### Band gap and ionisation energy of films that contain oxygen

For 8 films that contain oxygen, we calculated the band gap and ionisation energy with PBEsol, running CP2K. Here is what came out. Before these calculations, we relaxed all structures with HSE06.

| crystal | crystal structure | film | band gap (eV) | ionisation energy (eV) |
|---|---|---|---|---|
| Mg2V2O7(110) | C2/m | 10.1 Å | 2.934 | 7.6 |
| LaNbO4(110) | C2/c | 4.9 Å | 4.288 | 6.9 |
| NbGaO4(001) | P2/c | 7.4 Å | 2.591 | 6.8 |
| TeO2(100) | P2_12_12_1 | 10.7 Å | 2.718 | 6.6 |
| MgGeO3(10-11) | R-3 | 12.3 Å | 2.545 | 5.9 |
| LaTaO4(110) | Cmc2_1 | 11.4 Å | 4.064 | 5.7 |
| Ba2Sn3O8(110) | C2/m | 17.1 Å | 1.889 | 4.9 |
| Sr3SiO(100) | Pnma | 7.1 Å | 0.326 | 1.8 |

None of the other crystals reaches the band gap of LaNbO4(110), which is 4.288 eV, and none goes below that of Sr3SiO(100), which is 0.326 eV. On the whole, the ionisation energy follows the band gap upward, although some crystals may not fit the trend. Compare LaTaO4(110) with NbGaO4(001). The band gap is larger for LaTaO4(110) (4.064 eV against 2.591 eV), but the ionisation energy of LaTaO4(110) is lower (5.7 eV against 6.8 eV).